The table below lists formation energy, density, volume per atom and degree of spin polarisation near the Fermi level for 9 crystals that contain vanadium, all calculated with r2SCAN+D3(BJ) in VASP.

```
crystal     structure  formation energy (eV/atom)  density (g/cm³)  volume per atom (Å³)  degree of spin polarisation (%)
VSnSe2S2         P3m1                     −0.6590            4.932                 21.98                            75.89
VSnSe2S2           Pm                     −0.6513            4.918                 22.04                            70.40
VSnSe4           P2/m                     −0.5617            5.766                 23.30                            62.26
VPtTe2S2         P2/m                     −0.5609            6.942                 22.54                            45.04
VP2S6              R3                     −0.5597            2.702                 20.85                            99.95
VPt2Te3Se3       P3m1                     −0.4859            8.550                 22.89                            56.14
VTe2        CdI2 type                     −0.4232            6.617                 25.61                            74.09
VPtTe4           P2/m                     −0.3957            8.117                 25.79                            22.17
VReTe2S2        P-6m2                     −0.3424            7.145                 21.55                            16.45
```

In most cases a higher density goes along with a lower degree of spin polarisation near the Fermi level. The trend breaks for VPt2Te3Se3 and VReTe2S2. With 8.550 g/cm³ against 7.145 g/cm³, the density of VPt2Te3Se3 is higher, while its degree of spin polarisation near the Fermi level of 56.14 % is higher than the 16.45 % of VReTe2S2. Of all the crystals listed, VP2S6 has the highest degree of spin polarisation near the Fermi level (99.95 %) and VReTe2S2 the lowest (16.45 %). If we split the table, the 5 crystals that contain tellurium come to 42.78 % on average for degree of spin polarisation near the Fermi level, and the remaining ones to 77.12 %.